Band gap, minimum optical phonon frequency, static permittivity and refractive index of crystals that contain niobium

The band gap, minimum optical phonon frequency, static permittivity and refractive index of 8 crystals that contain niobium were calculated with r2SCAN in the unnamed plane-wave code, and the results are collected in the following table.

| crystal | structure | band gap (eV) | min. optical phonon at Γ (cm⁻¹) | static relative permittivity | long-wavelength refractive index |
|---|---|---|---|---|---|
| Ba2YNbO6 | Fm-3m | 3.534 | -78.4 | 54 | 2.10 |
| La3NbO7 | Pnma | 3.465 | 31.6 | 32 | 2.14 |
| TaNbBi2O8 | P2 | 2.696 | 55.2 | 55 | 2.45 |
| LaNbS4 | I4_1/a | 1.583 | 60.5 | 21 | 2.76 |
| LiNbO2 | P6_3/mmc | 1.844 | 71.3 | 15 | 2.87 |
| NbAl2SbO8 | Cm | 3.759 | 120.7 | 12 | 1.91 |
| Sc2TaNbO8 | P2 | 4.185 | 128.2 | 24 | 2.20 |
| CsKNb2O6 | R3m | 3.232 | 142.8 | 16 | 2.14 |

- Among these crystals, LiNbO2 has the highest refractive index (2.87) and NbAl2SbO8 the lowest refractive index (1.91).
- A higher refractive index is, for most entries, accompanied by a smaller band gap.
- Compared with Ba2YNbO6, Sc2TaNbO8 combines a higher refractive index (2.20 versus 2.10) with a larger band gap (4.185 eV versus 3.534 eV), contrary to the tendency stated above.

Imaginary phonon frequencies are listed in the table as negative values. Any such value shows that the structure, in this form, is not stable.